The table below lists the maximum atomic spin moment and density of states near the Fermi level of 12 point defects in crystals that contain iron, all of which were calculated with r2SCAN in the unnamed code.

| crystal | crystal structure | defect | max. spin moment of an atom (μB) | DOS within 0.4 eV of the Fermi level (states/eV per atom) |
|---|---|---|---|---|
| Sr2Fe2Se2OF2 | I4/mmm | Fe vacancy, cell of 35 atoms | 3.629 | 0.19 |
| BaFeO3 | P6_3/mmc | S-doped, cell of 30 atoms | 3.777 | 0.25 |
| FeCo | P2_1/m | Fe-on-Co antisite, cell of 32 atoms | 2.901 | 0.52 |
| Ga4FeCo3 | P4/mmm | Hg-doped, cell of 32 atoms | 2.774 | 0.53 |
| GaFe3 | P6_3/mmc | close pair of Ni dopants, cell of 24 atoms | 2.832 | 0.58 |
| FeNi3 | Cu3Au type | Ir-doped, cell of 32 atoms | 3.219 | 0.59 |
| Fe2CoGe | F-43m | Ru-doped, cell of 32 atoms | 2.874 | 0.62 |
| FeNi | P4/mmm | Ni vacancy, cell of 31 atoms | 2.993 | 0.63 |
| Fe | bcc | 6.25% Pd | 2.897 | 0.67 |
| Al3Fe5 | Im-3m | Fe-on-Al antisite, cell of 32 atoms | 2.786 | 0.72 |
| AlFe3 | Fm-3m | Hg-doped, cell of 32 atoms | 2.705 | 0.75 |
| Fe3Ge | Fm-3m | Ga-doped, cell of 32 atoms | 2.694 | 0.79 |

Crystals with a larger maximum atomic spin moment tend to have a lower density of states near the Fermi level, although the trend is not strict. Not all crystals follow the trend, as the Ni vacancy in FeNi and Hg-doped Ga4FeCo3 show. The maximum atomic spin moment is larger for the Ni vacancy in FeNi (2.993 μB versus 2.774 μB), but the density of states near the Fermi level of the Ni vacancy in FeNi, 0.63 states/eV per atom, is higher than that of Hg-doped Ga4FeCo3, 0.53 states/eV per atom. At the upper end of the density of states near the Fermi level values stands Ga-doped Fe3Ge with 0.79 states/eV per atom, and at the lower end stands the Fe vacancy in Sr2Fe2Se2OF2 with 0.19 states/eV per atom.